This table covers 12 sulfur-doped crystals. It shows distance to the site's neighbours, maximum atomic spin moment, gap between filled and empty levels and change in volume per atom. Each value is a PBEsol result from VASP.

| crystal | crystal structure | defect | mean distance to neighbours (Å) | max. spin moment of an atom (μB) | gap between filled and empty levels (eV) | change in volume (%) |
|---|---|---|---|---|---|---|
| SrF2 | fluorite | S-doped, cell of 24 atoms | 2.70 | 0.47 | 0.00 | 5.923 |
| LiF | wurtzite | S-doped, cell of 36 atoms | 2.34 | 0.49 | 0.00 | 4.915 |
| PbF2 | R-3m | S-doped, −3% biaxial strain in the (111) plane, cell of 24 atoms | 2.93 | 0.32 | 0.00 | 4.355 |
| BaIF | P4/nmm | S-doped, cell of 24 atoms | 2.90 | 0.31 | 0.00 | 3.544 |
| MgF2 | P4_2/mnm | S-doped, −1% biaxial strain in the (001) plane, cell of 24 atoms | 2.33 | 0.51 | 0.79 | 3.393 |
| Na2HCl | R-3m | S-doped, −0.8% biaxial strain in the (0001) plane, cell of 28 atoms | 2.76 | 0.42 | 0.00 | 0.767 |
| KFeCl4 | P2_1/c | S-doped, cell of 24 atoms | 2.03 | 3.72 | 0.38 | -0.597 |
| PbBrF | P4/nmm | S-doped, cell of 24 atoms | 3.34 | 0.43 | 0.22 | -0.825 |
| BaSrI2F2 | P2_1/m | S-doped, cell of 24 atoms | 3.06 | 0.38 | 0.73 | -0.829 |
| CrH12IN4Cl2 | C2/m | S-doped, cell of 40 atoms | 2.22 | 2.84 | 0.09 | -1.247 |
| NaAgBr2 | R-3m | S-doped, cell of 28 atoms | 2.70 | 0.20 | 0.00 | -1.575 |
| MgZn3Cl8 | P1 | S-doped, cell of 24 atoms | 2.26 | 0.51 | 0.76 | -1.875 |

In most cases, the distance to the site's neighbours is smaller when the maximum atomic spin moment is larger. This is a tendency, not a law. S-doped PbBrF goes against this. Its maximum atomic spin moment is larger than that of S-doped NaAgBr2, 0.43 μB against 0.20 μB. Yet its distance to the site's neighbours is larger: 3.34 Å against 2.70 Å. A mean maximum atomic spin moment of 1.87 μB holds for the 4 crystals that contain chlorine. The remaining crystals average 0.39 μB.